For 8 mercury-doped crystals, the maximum gap near the Fermi level and distance to the site's neighbours given here come from PBE calculations run in the unnamed code.

```json
[
  {"crystal": "AuPS4", "crystal structure": "I-4", "defect": "Hg-doped, cell of 24 atoms", "max. gap near the Fermi level (eV)": 0.88, "mean distance to neighbours (Å)": 2.59},
  {"crystal": "Zn4Cd2Te3S3", "crystal structure": "Cm", "defect": "Hg-doped, cell of 36 atoms", "max. gap near the Fermi level (eV)": 0.42, "mean distance to neighbours (Å)": 2.70},
  {"crystal": "ZnF2", "crystal structure": "rutile", "defect": "Hg-doped, cell of 48 atoms", "max. gap near the Fermi level (eV)": 2.95, "mean distance to neighbours (Å)": 2.29},
  {"crystal": "Al2Os", "crystal structure": "I4/mmm", "defect": "Hg-doped, −1.6% biaxial strain in the (001) plane, cell of 48 atoms", "max. gap near the Fermi level (eV)": 0.24, "mean distance to neighbours (Å)": 2.86},
  {"crystal": "ScAlIn2N4", "crystal structure": "P-42m", "defect": "Hg-doped, cell of 32 atoms", "max. gap near the Fermi level (eV)": 0.82, "mean distance to neighbours (Å)": 2.32},
  {"crystal": "LaYAl2O6", "crystal structure": "Imm2", "defect": "Hg-doped, cell of 40 atoms", "max. gap near the Fermi level (eV)": 3.48, "mean distance to neighbours (Å)": 2.20},
  {"crystal": "GaInP2", "crystal structure": "R3m", "defect": "Hg-doped, cell of 28 atoms", "max. gap near the Fermi level (eV)": 0.42, "mean distance to neighbours (Å)": 2.53},
  {"crystal": "AlGaIn2P4", "crystal structure": "P3m1", "defect": "Hg-doped, cell of 32 atoms", "max. gap near the Fermi level (eV)": 0.62, "mean distance to neighbours (Å)": 2.56}
]
```

Where the distance to the site's neighbours is larger, the maximum gap near the Fermi level is mostly smaller. The tendency does not hold for Hg-doped AuPS4 and Hg-doped GaInP2. With a larger distance to the site's neighbours (2.59 Å against 2.53 Å), Hg-doped AuPS4 still has a larger maximum gap near the Fermi level (0.88 eV against 0.42 eV). The distances to the site's neighbours span 2.20 Å (Hg-doped LaYAl2O6) to 2.86 Å (Hg-doped Al2Os).